Listed here are 10 films that contain aluminium together with their ionisation energy and minimum direct gap. The values were computed with HSE06@PBE in GPAW. The structures used were those relaxed previously with PBE, a separate method.

\begin{tabular}{lrrrr}
\hline
crystal & crystal structure & film & ionisation energy (eV) & minimum direct gap (eV) \\
\hline
Al2Ga3Sb5(11-20) & – & 9 Å, Sb at the surface & 4.94 & 1.526 \\
AlSb(10-10) & wurtzite & 15.2 Å & 5.12 & 1.692 \\
AlGaInAs3(11-20) & P3m1 & 8.3 Å & 5.47 & 1.763 \\
Al2GaAs3(010) & – & 12 Å, As at the surface & 5.54 & 2.110 \\
AlBPN(11-20) & P3m1 & 4.8 Å & 5.96 & 2.470 \\
Al2GaP3(010) & Cc & 17.5 Å & 6.05 & 2.354 \\
InAlN2(11-20) & R3m & 6.7 Å & 6.07 & 2.090 \\
Al2InP3(100) & Cmc2\_1 & 6.0 Å & 6.27 & 2.423 \\
AlInO3(11-20) & R3c & 10.4 Å & 7.86 & 3.209 \\
TaAlO4(110) & I4\_1md & 9.2 Å & 9.20 & 4.975 \\
\hline
\end{tabular}

In general, the ionisation energy is higher where the minimum direct gap is larger. Against the tendency, AlBPN(11-20) shows a larger minimum direct gap than InAlN2(11-20) (2.470 eV against 2.090 eV) together with a lower ionisation energy (5.96 eV against 6.07 eV). The mean ionisation energy is 5.50 eV among the 4 crystals that contain gallium and 6.75 eV among the remainder.